# Crystals of space group R3m that contain platinum: bulk modulus, density, lattice parameter a and elastic constant C33

Calculations with EAM, run in LAMMPS 22 Jul 2025, provide the bulk modulus, density, lattice parameter a and elastic constant C33 of the 17 crystals of space group R3m that contain platinum in the table below.

| crystal | bulk modulus (GPa) | density (g/cm³) | a (Å) | C33 (GPa) |
|---|---|---|---|---|
| Al2Cu4Pt | 98 | 8.880 | 2.673 | 174 |
| Cu4Ag3Pt | 123 | 11.215 | 2.741 | 191 |
| NiCu2Pt | 142 | 12.969 | 2.595 | 241 |
| Co2Cu4Pt | 147 | 11.180 | 2.577 | 256 |
| Fe3Ni3Pt | 149 | 10.923 | 2.553 | 270 |
| Co2Cu2Pt | 151 | 12.088 | 2.583 | 258 |
| Fe2Co2Pt | 157 | 11.739 | 2.580 | 266 |
| Fe2Co3Ni2Pt | 161 | 10.752 | 2.546 | 286 |
| Fe2Co2Ni2PdPt | 163 | 11.107 | 2.588 | 272 |
| Fe2CoNi2Pt3 | 176 | 14.450 | 2.626 | 276 |
| CoCu2Pt2 | 177 | 15.208 | 2.622 | 264 |
| Co3Ni3Pt | 180 | 11.257 | 2.546 | 299 |
| Fe2Co3Pt3 | 187 | 14.239 | 2.641 | 289 |
| Ni2PdPt | 187 | 13.387 | 2.654 | 287 |
| CoCuPt2 | 193 | 16.085 | 2.674 | 284 |
| CoNi4Pd8Pt3 | 202 | 13.007 | 2.701 | 294 |
| Ni2Pd2Pt3 | 211 | 15.556 | 2.717 | 303 |

Of all entries, Ni2Pd2Pt3 has the highest bulk modulus, at 211 GPa, and Al2Cu4Pt the lowest bulk modulus, at 98 GPa. The bulk modulus and the elastic constant C33 tend to rise together: a higher bulk modulus usually comes with a higher elastic constant C33. Compare CoCu2Pt2 with Fe2Co3Ni2Pt: the bulk modulus is 177 GPa for CoCu2Pt2 and 161 GPa for Fe2Co3Ni2Pt, while the elastic constant C33 is 264 GPa and 286 GPa. So the crystal with the higher bulk modulus here has the lower elastic constant C33. Crystals that contain palladium, 4 in this table, reach a mean bulk modulus of 191 GPa, while the others average 157 GPa.